Calculated values of the maximum atomic spin moment and distance to the site's neighbours follow for 14 point defects in crystals that contain ruthenium. The method is PBEsol, and the program is VASP 6.6.1.

| crystal | crystal structure | defect | max. spin moment of an atom (μB) | mean distance to neighbours (Å) |
|---|---|---|---|---|
| Fe2PtRu | P4/mmm | Ag-doped, cell of 32 atoms | 2.6 | 2.685 |
| CeRuPO | P4/nmm | 25% N | 0.3 | 2.277 |
| Rh3Ru7 | P3m1 | 11.1% Fe | 2.3 | 2.656 |
| Al2RhRu | P4/mmm | 12.5% Mn | 2.8 | 2.610 |
| CoRuSi | P-62m | Sb-doped, cell of 27 atoms | 1.3 | 2.609 |
| IrRu3 | P-3m1 | 12.5% Fe | 2.2 | 2.677 |
| SrRuO3 | I4/mcm | 16.7% N | 0.3 | 1.789 |
| Co5Ru2Si2Ge2 | P3m1 | 6.67% Al | 1.3 | 2.543 |
| AlRu | CsCl type | 25% Gd | 6.8 | 2.737 |
| NiRu2 | P-3m1 | 25% Co | 1.5 | 2.545 |
| Co3RuSi4 | R3 | 12.5% Al | 0.3 | 2.604 |
| Sr2HfRuO6 | I4/m | 8.33% Cl | 1.3 | 2.350 |
| PtRu | R-3m | Co-doped, +1% biaxial strain in the (0001) plane, cell of 32 atoms | 1.7 | 2.722 |
| Al6Cu2Ru | P-3m1 | Mn-doped, cell of 36 atoms | 2.0 | 2.494 |

A larger maximum atomic spin moment generally goes with a larger distance to the site's neighbours. Compare Al2RhRu with 12.5% Mn with Co-doped PtRu: the maximum atomic spin moment is 2.8 μB and 1.7 μB, so Al2RhRu with 12.5% Mn has the larger maximum atomic spin moment. The distance to the site's neighbours of Al2RhRu with 12.5% Mn (2.610 Å) is nevertheless smaller than that of Co-doped PtRu (2.722 Å). In the table, AlRu with 25% Gd has the largest distance to the site's neighbours, at 2.737 Å, and SrRuO3 with 16.7% N has the smallest distance to the site's neighbours, at 1.789 Å. The 3 crystals that contain oxygen have a mean distance to the site's neighbours of 2.139 Å. The others have a mean of 2.626 Å.